The table below lists the maximum shift of a host atom and defect formation energy of 12 hydrogen interstitials, all calculated with r2SCAN in VASP.

```
crystal  crystal structure                            defect  max. shift of a host atom (Å)  defect formation energy (eV)
Zr3HfO8              I-42m  H interstitial, cell of 25 atoms                           0.50                          3.01
IrO2                rutile  H interstitial, cell of 25 atoms                           0.29                          0.06
SrBi2O6              P-31m  H interstitial, cell of 28 atoms                           0.27                         -0.71
ZrV2           cubic Laves  H interstitial, cell of 25 atoms                           0.11                         -0.90
YIr2           cubic Laves  H interstitial, cell of 25 atoms                           0.09                          0.37
Cr                     bcc  H interstitial, cell of 33 atoms                           0.09                          0.65
Al5Mo               P6_322  H interstitial, cell of 37 atoms                           0.08                          0.66
Mg                     hcp  H interstitial, cell of 37 atoms                           0.07                          0.10
HfAl                P4/mmm  H interstitial, cell of 33 atoms                           0.06                          0.00
Ti3Au                Pm-3n  H interstitial, cell of 33 atoms                           0.06                         -0.68
Ir                     fcc  H interstitial, cell of 37 atoms                           0.04                          1.06
Ru                     hcp  H interstitial, cell of 37 atoms                           0.04                          0.34
```

In this table the maximum shift of a host atom and the defect formation energy are not related in any clear way. The defect formation energy spans from -0.90 eV for the H interstitial in ZrV2 to 3.01 eV for the H interstitial in Zr3HfO8. The defect energies are for neutral defects, with atoms exchanged with the pure elements.